## A table of density, maximum zone-centre phonon frequency without LO shift and minimum optical phonon frequency for crystals of space group I4/mmm

Collected here are 7 crystals of space group I4/mmm together with their density, maximum zone-centre phonon frequency without LO shift and minimum optical phonon frequency, as calculated in UPET with PET-OMat-S.

| crystal | density (g/cm³) | max. phonon at Γ, no LO shift (cm⁻¹) | min. optical phonon at Γ (cm⁻¹) |
|---|---|---|---|
| Sc2NiO4 | 4.512 | 776 | −204 |
| SrVSb2 | 5.824 | 235 | −47 |
| NaGa4 | 4.824 | 224 | 52 |
| SrAl4 | 2.909 | 354 | 79 |
| TiGa3 | 6.710 | 256 | 94 |
| PrNi2Si2 | 6.546 | 337 | 117 |
| CeCo2Si2 | 6.872 | 370 | 143 |

Crystals with a higher density tend to have a higher minimum optical phonon frequency as well. One exception is SrVSb2, which has a higher density than SrAl4 (5.824 g/cm³ against 2.909 g/cm³) but a lower minimum optical phonon frequency (−47 cm⁻¹ against 79 cm⁻¹). The highest minimum optical phonon frequency belongs to CeCo2Si2 (143 cm⁻¹) and the lowest to Sc2NiO4 (−204 cm⁻¹).

Negative values in the phonon table are how imaginary frequencies are written, so any structure whose row contains one is not stable in this form.